The following table reports calculated elastic constant C44, volume per atom and shear modulus for 11 crystals that contain silicon, obtained with PET-OMat-S in UPET.

| crystal | structure | C44 (GPa) | volume per atom (Å³) | shear modulus (GPa) |
|---|---|---|---|---|
| BaSrSi4 | P-3m1 | 49 | 24.66 | 36 |
| HfSiO4 | F-43m | 28 | 23.34 | 22 |
| Mg3AlSi8 | R-3m | 29 | 19.13 | 37 |
| CoPt2Si6 | P-3m1 | 23 | 15.09 | 33 |
| YNbBe2Si2 | P-3m1 | 117 | 14.98 | 109 |
| Ni2IrRuSi8 | P4/mmm | 54 | 14.36 | 45 |
| Co3Pd2Si10 | R-3m | 46 | 14.12 | 44 |
| WSi2 | I4/mmm | 168 | 13.67 | 160 |
| Hf5SiN8 | R-3m | 63 | 12.52 | 89 |
| Co3PdSi3Ge | R3 | 70 | 12.11 | 72 |
| Si2C | Fd-3m | 66 | 11.30 | 68 |

For the majority of entries, a crystal whose elastic constant C44 is higher than that of another also has a higher shear modulus. This trend is not without exceptions. BaSrSi4 has a higher elastic constant C44 than Mg3AlSi8 (49 GPa against 29 GPa), yet its shear modulus is lower (36 GPa against 37 GPa).